A table of crystals that contain oxygen and their density and mean nearest-neighbour distance

We calculated the density and mean nearest-neighbour distance of 8 crystals that contain oxygen. The method was r2SCAN+SOC, and the program was the unnamed code. The results fill the table below. One column needs no calculation. The mean atomic mass comes straight from the formula.

```
crystal  structure  mean atomic mass (u)  density (g/cm³)  mean nearest-neighbour distance (Å)
TiSiO4          C2                 23.32             2.21                                1.693
Na3VO4       I-42m                 22.99             2.59                                1.933
MoO3     ReO3 type                 35.99             4.39                                1.895
TcO3     ReO3 type                 36.25             4.66                                1.866
BaSrO2       P-6m2                 64.24             5.71                                2.634
Zr3O          R-3c                 72.42             6.68                                2.270
RuO2        rutile                 44.36             7.08                                1.936
LiTaO3         R3c                 47.18             7.46                                1.935
```

BaSrO2 has the largest mean nearest-neighbour distance in the table, at 2.634 Å. TiSiO4 has the smallest, at 1.693 Å. As a rule, the mean atomic mass goes up with the mean nearest-neighbour distance. It is a tendency, not a law.

Not every crystal fits. Na3VO4 has a larger mean nearest-neighbour distance than TcO3, 1.933 Å against 1.866 Å. Yet its mean atomic mass is lower, 22.99 u against 36.25 u. Compare Na3VO4 and RuO2. Their mean nearest-neighbour distance barely differs: 1.933 Å against 1.936 Å. Their mean atomic mass does: 22.99 u against 44.36 u.